### Results for crystals of three elements: elastic constant C11 and longitudinal speed of sound

The following table contains 15 crystals of three elements. For each, the elastic constant C11 and longitudinal speed of sound were computed with PBE in VASP.

| crystal | structure | C11 (GPa) | longitudinal speed of sound (km/s) |
|---|---|---|---|
| TlBiTe2 | R-3m | 57 | 2.6 |
| CuAgCl2 | P4/mmm | 56 | 3.3 |
| MgCdTe2 | R3m | 56 | 3.4 |
| In2AsN | P-4m2 | 103 | 4.2 |
| MnPtSi | half-Heusler | 164 | 4.3 |
| La3AlC | Pm-3m | 105 | 4.4 |
| Ga3AlAs4 | P3m1 | 121 | 5.0 |
| LuYO3 | P-3m1 | 251 | 5.1 |
| NiMoSi | half-Heusler | 228 | 5.8 |
| HfMoN2 | P-6m2 | 514 | 6.8 |
| Ta3MoC4 | Pm-3m | 725 | 6.9 |
| GaBO3 | R-3c | 389 | 8.1 |
| TiMoN2 | P6_3/mmc | 529 | 9.0 |
| CaV2O6 | Fm-3m | 368 | 9.3 |
| Ti4CN3 | Pm-3m | 592 | 10.2 |

In general, the longitudinal speed of sound is higher where the elastic constant C11 is higher, with some exceptions. One departure from the trend concerns Ta3MoC4 and CaV2O6. With an elastic constant C11 of 725 GPa, Ta3MoC4 lies above CaV2O6 at 368 GPa, but its longitudinal speed of sound, 6.9 km/s, is lower than that of CaV2O6, 9.3 km/s. The 4 crystals that contain molybdenum have a mean elastic constant C11 of 499 GPa, compared with 206 GPa for the remaining ones.